This table covers 7 crystals that contain strontium. It gives their band gap and electronic permittivity, calculated with PBEsol. The program was Quantum ESPRESSO. The crystal structures were relaxed beforehand with a different method, PBE. Unlike the other columns, the mean atomic mass follows from the formula.

| crystal | structure | band gap (eV) | mean atomic mass (u) | electronic relative permittivity |
|---|---|---|---|---|
| SrZrO3 | cubic perovskite | 3.243 | 45.4 | 4.64 |
| SrTiO3 | Amm2 | 1.991 | 36.7 | 5.95 |
| BaSrTi2O6 | I4mm | 1.804 | 41.7 | 5.94 |
| SrTiO3 | cubic perovskite | 1.782 | 36.7 | 6.39 |
| SrMg2N2 | P-3m1 | 1.669 | 32.8 | 6.22 |
| SrC2 | I4/mmm | 1.572 | 37.2 | 3.60 |
| SrSnO3 | cubic perovskite | 0.875 | 50.9 | 4.52 |

As a rule, the mean atomic mass is lower where the electronic permittivity is higher. The rule is not strict. Compare SrZrO3 and SrC2. The electronic permittivity of SrZrO3 is higher: 4.64 against 3.60. But its mean atomic mass is higher: 45.4 u against 37.2 u.